# Calculated density and volume per atom of crystals of space group Ama2 that contain tellurium

The table below gives the density and volume per atom of 14 crystals of space group Ama2 that contain tellurium, which I calculated with r2SCAN in VASP. I did not calculate the mean atomic mass. It follows from the chemical formula. I cannot tell from these calculations whether every crystal listed can be made, and some are known only on paper.

<table>
<tr><th>crystal</th><th>density (g/cm³)</th><th>volume per atom (Å³)</th><th>mean atomic mass (u)</th></tr>
<tr><td>BaMgTe2O7</td><td>5.653</td><td>14.121</td><td>48.08</td></tr>
<tr><td>CdCu2SnTeSe3</td><td>5.772</td><td>25.988</td><td>90.34</td></tr>
<tr><td>ZnCu2GeTe4</td><td>5.918</td><td>27.201</td><td>96.94</td></tr>
<tr><td>AlCuTe2</td><td>5.228</td><td>27.453</td><td>86.43</td></tr>
<tr><td>Cu2HgGeTe4</td><td>6.525</td><td>28.969</td><td>113.84</td></tr>
<tr><td>CdCu2GeTe4</td><td>5.889</td><td>28.990</td><td>102.82</td></tr>
<tr><td>Al2CuAgTe4</td><td>5.218</td><td>29.266</td><td>91.97</td></tr>
<tr><td>Cu2HgSnTe4</td><td>6.564</td><td>30.256</td><td>119.60</td></tr>
<tr><td>ZnCuAgSnTe4</td><td>5.921</td><td>30.356</td><td>108.24</td></tr>
<tr><td>CuAgHgGeTe4</td><td>6.475</td><td>30.616</td><td>119.38</td></tr>
<tr><td>Ag2HgGeTe3Se</td><td>6.401</td><td>30.831</td><td>118.84</td></tr>
<tr><td>CdAg2SnTe2Se2</td><td>5.712</td><td>31.249</td><td>107.50</td></tr>
<tr><td>CdAg2SiTe4</td><td>5.657</td><td>31.796</td><td>108.33</td></tr>
<tr><td>In2CdTe4</td><td>5.541</td><td>36.495</td><td>121.78</td></tr>
</table>

Where the mean atomic mass is higher, the volume per atom tends to be larger too. The tendency does not hold for Cu2HgSnTe4 and CdAg2SnTe2Se2. Although Cu2HgSnTe4 has the higher mean atomic mass, 119.60 u compared with 107.50 u, its volume per atom of 30.256 Å³ is smaller than the 31.249 Å³ of CdAg2SnTe2Se2. Of all entries, In2CdTe4 shows the largest volume per atom (36.495 Å³) and BaMgTe2O7 the smallest (14.121 Å³).